This table gives the formation energy and volume per atom of 6 crystals that contain selenium, as obtained from HSE06+D3(BJ) calculations carried out in VASP 6.6.1.

```
crystal    structure  formation energy (eV/atom)  volume per atom (Å³)
CdSe       NiAs type                       -0.60                  22.2
CdSe        P6_3/mmc                       -0.59                  26.4
Se2C          rutile                        0.81                  29.3
CdSe     zinc blende                       -0.69                  27.7
CdSe       rock salt                       -0.64                  21.9
CdSe        wurtzite                       -0.69                  27.8
```

Among the crystals in the table, Se2C has the largest volume per atom (29.3 Å³) and CdSe (rock salt) has the smallest volume per atom (21.9 Å³). No clear trend links the volume per atom to the formation energy in this table.